Calculated minimum direct gap and mean nearest-neighbour distance: crystals that contain zirconium

The minimum direct gap and mean nearest-neighbour distance in the following table are calculated values. They were obtained with LDA in SIESTA 5.4.2 for 16 crystals that contain zirconium.

| crystal | minimum direct gap (eV) | mean nearest-neighbour distance (Å) |
|---|---|---|
| ZrHfO4 (I-4m2) | 4.22 | 2.0431 |
| Zr2SiGeO8 (P-4m2) | 4.99 | 1.7212 |
| SrZrAl2O6 (I-42m) | 2.78 | 1.9623 |
| ZrBrN (Pmmn) | 1.64 | 2.3239 |
| ZrHf3O8 (P-42m) | 4.33 | 2.0524 |
| ZrHfGe2O8 (I-4) | 4.01 | 1.8404 |
| ZrSnPb2O6 (P4/mmm) | 2.34 | 2.2042 |
| ZrHfS4 (P-3m1) | 1.24 | 2.5237 |
| CaLi2ZrO4 (P-3m1) | 0.35 | 2.0625 |
| Ba2ZrHfO6 (P4/mmm) | 3.39 | 2.2335 |
| SrZrO3 (cubic perovskite) | 3.51 | 2.2195 |
| BaSrZr2O6 (Pmm2) | 3.42 | 2.1967 |
| ZrSn3O6 (P4/mmm) | 1.74 | 2.1930 |
| LiZr2BiSe6 (Pmm2) | 0.84 | 2.5856 |
| BaCaZr2O6 (I-42m) | 3.71 | 2.1785 |
| Cs2ZrI5Br (I4mm) | 1.36 | 3.0004 |

On the whole, the minimum direct gap falls as the mean nearest-neighbour distance rises: where the mean nearest-neighbour distance is larger, the minimum direct gap is mostly smaller. One exception is Ba2ZrHfO6, whose mean nearest-neighbour distance of 2.2335 Å is larger than the 2.0625 Å of CaLi2ZrO4, whilst its minimum direct gap, 3.39 eV, is larger than 0.35 eV. On average, the minimum direct gap is 3.23 eV for the 12 crystals that contain oxygen. For the remaining crystals it is 1.27 eV.